## Computed values for films that contain sulfur: electron affinity, minimum direct gap and ionisation energy

Using VASP with PBEsol, the electron affinity, minimum direct gap and ionisation energy were calculated for 8 films that contain sulfur, and the results are gathered in the table.

| crystal | crystal structure | film | electron affinity (eV) | minimum direct gap (eV) | ionisation energy (eV) |
|---|---|---|---|---|---|
| ZrS2(001) | P2_1/c | 15.6 Å | 4.540 | 1.05 | 5.4 |
| LiYS2(11-20) | R-3m | 7.7 Å | 2.914 | 2.19 | 5.0 |
| Cd3Se2S(010) | Imm2 | 6.4 Å | 4.141 | 1.61 | 5.7 |
| TlBS3(010) | P2_1/c | 5.9 Å | 2.678 | 2.43 | 4.8 |
| Ga2SeS(100) | Pmn2_1 | 7.5 Å | 4.440 | 1.34 | 5.7 |
| Li2Ga2Se3S(010) | Cm | 5.9 Å | 4.275 | 1.53 | 5.8 |
| AgPS3(010) | C2/m | 13.5 Å | 4.031 | 1.57 | 5.4 |
| CdHgS2(11-20) | – | 8 Å, S at the surface | 4.547 | 1.36 | 5.9 |

Looking down the table, the crystals with a higher ionisation energy mostly show a larger electron affinity as well. Not every crystal follows this pattern. Compare Cd3Se2S(010) and ZrS2(001), whose ionisation energy values are 5.7 eV and 5.4 eV, respectively. Although the ionisation energy of Cd3Se2S(010) is higher, its electron affinity (4.141 eV) is smaller than that of ZrS2(001) (4.540 eV). On average, the ionisation energy comes to 5.7 eV for the 3 crystals that contain selenium and to 5.3 eV for the others. The highest ionisation energy in the table belongs to CdHgS2(11-20) (5.9 eV), and the lowest to TlBS3(010) (4.8 eV).